Below you will find 11 crystals of three elements, each with its formation energy and elastic constant C44. These numbers were calculated, not measured: the method is PBE, and the program is GPAW 26.7.0.

```
crystal            formation energy (eV/atom)  C44 (GPa)
SiPbC2 (R3m)                            0.815       77.0
Si5SnC6 (P31m)                         -0.045      131.8
TaMo3C4 (Pm-3m)                        -0.090      133.3
Al2BiAs (P-4m2)                        -0.154       35.0
Li2AlAg (Heusler)                      -0.159       48.8
Ga2BP3 (P3m1)                          -0.173       54.6
LiGa2Ag (Heusler)                      -0.179       32.9
CdPbTe2 (R-3m)                         -0.335       20.0
NaCuI2 (P4/mmm)                        -0.624       10.8
SrCa3S (Pm-3m)                         -0.701       17.2
MgTiO3 (R3c)                           -2.918       64.1
```

Crystals with a higher formation energy mostly have a higher elastic constant C44 as well. Here is one case that does not fit: the formation energy is -0.179 eV/atom for LiGa2Ag and -2.918 eV/atom for MgTiO3, while the elastic constant C44 is 32.9 GPa for LiGa2Ag and 64.1 GPa for MgTiO3, so LiGa2Ag has the lower elastic constant C44 of the two. We can split the table into two groups: 3 crystals that contain carbon, with a mean elastic constant C44 of 114.0 GPa, and the rest, with a mean of 35.4 GPa. The highest elastic constant C44 belongs to TaMo3C4 (133.3 GPa), and the lowest to NaCuI2 (10.8 GPa).